# Maximum shift of a host atom and defect formation energy for a set of point defects in crystals that contain silicon

Here we collect calculated values of the maximum shift of a host atom and defect formation energy for 9 point defects in crystals that contain silicon. Every value comes from LDA calculations run in GPAW.

| crystal | crystal structure | defect | max. shift of a host atom (Å) | defect formation energy (eV) |
|---|---|---|---|---|
| CdSiP2 | P3m1 | Cu interstitial, cell of 37 atoms | 0.40 | 0.0 |
| NiSi3P4 | I-42m | Li interstitial, cell of 33 atoms | 0.11 | 0.3 |
| CoSi2 | fluorite | Si-on-Co antisite, cell of 24 atoms | 0.14 | 0.7 |
| Si3As4 | P-43m | H interstitial, cell of 29 atoms | 0.43 | 1.1 |
| RuSi | P2_13 | Si vacancy, cell of 31 atoms | 0.10 | 1.8 |
| TiVSi4 | P2/c | Si vacancy (next to 5 Si, 2 Ti and 3 V), cell of 23 atoms | 0.24 | 2.3 |
| Si4Ge5Sn | Cm | Ge interstitial, cell of 31 atoms | 1.43 | 2.9 |
| SiGe | Cm | Ge vacancy (site 2 of 6), cell of 35 atoms | 0.40 | 3.1 |
| ZrSiS | P4/nmm | S vacancy, cell of 23 atoms | 0.05 | 3.9 |

In this table there is no clear relation between the defect formation energy and the maximum shift of a host atom. The maximum shift of a host atom ranges from 0.05 Å for the S vacancy in ZrSiS up to 1.43 Å for the Ge interstitial in Si4Ge5Sn.

Defect energies are for neutral defects, with atoms exchanged with the pure elements.